The table lists the surface energy and mean nearest-neighbour distance of 14 films with (100) faces, calculated with SevenNet-0 in SevenNet.

| crystal | crystal structure | film | surface energy (J/m²) | mean nearest-neighbour distance (Å) |
|---|---|---|---|---|
| Sr2CuO3(100) | Immm | 7.1 Å | 1.06 | 2.0864 |
| Hg5TeSe4(100) | I-4m2 | 4.4 Å | 0.05 | 2.6241 |
| FeS2(100) | Pnnm | 6.6 Å | 1.69 | 2.1277 |
| NbPd3(100) | I4/mmm | 3.9 Å | 1.40 | 2.6556 |
| CuS2(100) | Pnnm | 9.4 Å | 0.33 | 2.1359 |
| AlIn2SbP2(100) | I4mm | 7.4 Å | 0.29 | 2.5212 |
| Al2NiPt(100) | I4/mmm | 6.2 Å | 1.13 | 2.5320 |
| Al5Ni(100) | Cmmm | 3.9 Å | 0.70 | 2.4922 |
| LaSn2(100) | Cmmm | 9.1 Å | 0.60 | 3.1321 |
| WMo(100) | Cmmm | 9.4 Å | 4.26 | 2.6083 |
| Li4Mg(100) | C2/m | 6.8 Å | 0.37 | 2.8832 |
| HfNF(100) | Pmn2_1 | 5.0 Å | 1.68 | 1.9701 |
| SiGeO4(100) | P2_1 | 4.3 Å | 0.44 | 1.6593 |
| RuRe3(100) | Imm2 | 5.5 Å | 2.78 | 2.5539 |

The mean nearest-neighbour distance ranges from 1.6593 Å for SiGeO4(100) to 3.1321 Å for LaSn2(100). The mean nearest-neighbour distance does not follow the surface energy in any clear way here.